## Computed minimum direct gaps for crystals of space group R-3m that contain oxygen

Here are 9 crystals of space group R-3m that contain oxygen. Their minimum direct gaps were calculated with mBJ in VASP. The structures were relaxed with PBE beforehand. The mean atomic mass column is taken from the formula, not calculated.

```
crystal    minimum direct gap (eV)  mean atomic mass (u)
YAgO2                        3.642                 57.19
MgO2                         4.809                 18.77
Ba2HgB2O6                    3.236                 53.90
KLi6BiO6                     2.749                 27.55
KYO2                         5.846                 40.00
CsLi6BiO6                    2.570                 34.25
Li6AgBiO6                    2.373                 32.46
NaInO2                       3.860                 42.45
NaYO2                        6.237                 35.97
```

The minimum direct gap says little about the mean atomic mass here.